**Crystals that contain molybdenum: Young's modulus and formation energy**

We calculated the Young's modulus and formation energy of 9 crystals that contain molybdenum with PET-MAD-S 1.6 in UPET, and the results are listed below.

| crystal | Young's modulus (GPa) | formation energy (eV/atom) |
|---|---|---|
| Hf2WMoN4 (P-6m2) | 403 | −1.0255 |
| HfNb2MoN4 (Cm) | 413 | −1.2299 |
| TaMo2 (Fmmm) | 220 | −0.0708 |
| PtWMo2 (Amm2) | 241 | −0.0181 |
| WMo3 (P2/m) | 264 | −0.0006 |
| Ta3MoC4 (Pmmm) | 350 | −0.5311 |
| RhIrMo6 (P-4m2) | 222 | −0.0549 |
| GaMo2 (P6_3/mmc) | 86 | 0.1199 |
| NbMo3C2N2 (P3m1) | 412 | −0.4169 |

No crystal here goes above the formation energy of GaMo2, which is 0.1199 eV/atom, or below that of HfNb2MoN4, which is −1.2299 eV/atom. If you sort the crystals by formation energy, the Young's modulus generally falls as you go, if not at every single step.

WMo3 goes against this: its formation energy is higher than that of TaMo2 (−0.0006 eV/atom against −0.0708 eV/atom), yet its Young's modulus is higher (264 GPa against 220 GPa). If we split the table, the 3 crystals that contain nitrogen come to a mean formation energy of −0.8908 eV/atom, against −0.0926 eV/atom for all others.

Not all of these crystals are known to be makeable. Calculations like these cannot show that, and some of the crystals exist only on paper.